Table of formation energy, elastic constant C13 and elastic constant C12, crystals of space group R3m

This table holds calculated formation energy, elastic constant C13 and elastic constant C12 for 7 crystals of space group R3m. The calculations used SevenNet-l3i5+D3(BJ) as implemented in SevenNet 0.13.0.

| crystal | formation energy (eV/atom) | C13 (GPa) | C12 (GPa) |
|---|---|---|---|
| ZnGaTlO4 | -1.36 | 117.7 | 120 |
| Zn4CdTe5 | -0.39 | 31.1 | 36 |
| ZnSiN2 | -0.62 | 110.2 | 134 |
| ZnGeN2 | -0.14 | 87.3 | 133 |
| ZnInTlO4 | -1.22 | 93.1 | 125 |
| Si4GeC5 | -0.16 | 89.8 | 156 |
| ZnAlTlO4 | -1.73 | 116.9 | 121 |

- ZnAlTlO4 sits at the bottom in formation energy with -1.73 eV/atom. ZnGeN2 sits at the top with -0.14 eV/atom.
- A higher formation energy mostly goes with a lower elastic constant C13 in this table.
- One case against the trend: for ZnGaTlO4 the formation energy is -1.36 eV/atom and the elastic constant C13 is 117.7 GPa, for ZnAlTlO4 the formation energy is -1.73 eV/atom and the elastic constant C13 is 116.9 GPa. The higher formation energy here comes with the higher elastic constant C13.
- The mean formation energy is -1.44 eV/atom among the 3 crystals that contain oxygen and -0.33 eV/atom among the others.
- Along ZnAlTlO4 -1.73 eV/atom, ZnGaTlO4 -1.36 eV/atom, ZnInTlO4 -1.22 eV/atom, one element moves down its group and the formation energy grows each time.